# Computed band gaps for a set of crystals that contain gallium

This entry collects band gaps for 8 crystals that contain gallium. The values come from PBE+U calculations carried out in Quantum ESPRESSO. These calculations start from structures that had already been relaxed with PBE. No calculation is needed for the mean atomic mass, which is determined by the formula.

| crystal | structure | mean atomic mass (u) | band gap (eV) |
|---|---|---|---|
| MgZnGa4O8 | F-43m | 35.5 | 2.7 |
| AlGaCu2O4 | C2/m | 36.0 | 1.7 |
| AlGaCu2O4 | P-3m1 | 36.0 | 1.7 |
| AlGaCu2S4 | P-3m1 | 44.0 | 1.2 |
| Al2GaIn3Cu6O12 | P-31m | 43.4 | 1.0 |
| AlGa2In3Cu6O12 | P-31m | 45.2 | 0.8 |
| GaInCu2O4 | P-3m1 | 47.0 | 0.7 |
| AlGaCu2Se4 | P-3m1 | 67.5 | 0.6 |

There is a broad tendency for the mean atomic mass to fall as the band gap rises, with some exceptions. AlGaCu2S4 does not follow this pattern: its band gap is larger than that of Al2GaIn3Cu6O12 (1.2 eV against 1.0 eV), yet its mean atomic mass is higher (44.0 u against 43.4 u). Moving one element down its group gives the series AlGaCu2O4 (P-3m1) 1.7 eV, AlGaCu2S4 1.2 eV, AlGaCu2Se4 0.6 eV. The band gap goes down at each step.